Maximum atomic spin moment and maximum gap near the Fermi level of point defects in crystals that contain nitrogen

The table below lists the maximum atomic spin moment and maximum gap near the Fermi level of 6 point defects in crystals that contain nitrogen, all calculated with HSE06+D3(BJ) in VASP. The geometries come from an earlier relaxation with PBEsol.

```
crystal,crystal structure,defect,max. spin moment of an atom (μB),max. gap near the Fermi level (eV)
GaIn3N4,P3m1,"In vacancy (site 1 of 3), cell of 31 atoms",0.558,0.925
GaInN2,P3m1,"In vacancy (site 1 of 2), cell of 31 atoms",0.507,0.683
Ge2SnN4,Imma,6.25% C,0.308,0.943
MgSiN2,Pna2_1,"Ag-doped, cell of 32 atoms",0.296,3.502
Si3Ge3N8,P-6,"In-doped, cell of 28 atoms",0.198,3.518
Si3N4,I-43d,"Bi-doped, cell of 28 atoms",0.155,1.579
```

There is a general tendency for the maximum atomic spin moment to be smaller in crystals whose maximum gap near the Fermi level is larger. Counterexample: the In vacancy in GaIn3N4, maximum gap near the Fermi level 0.925 eV, maximum atomic spin moment 0.558 μB, against the In vacancy in GaInN2, maximum gap near the Fermi level 0.683 eV, maximum atomic spin moment 0.507 μB. The maximum gap near the Fermi level is larger for the In vacancy in GaIn3N4, the maximum atomic spin moment larger.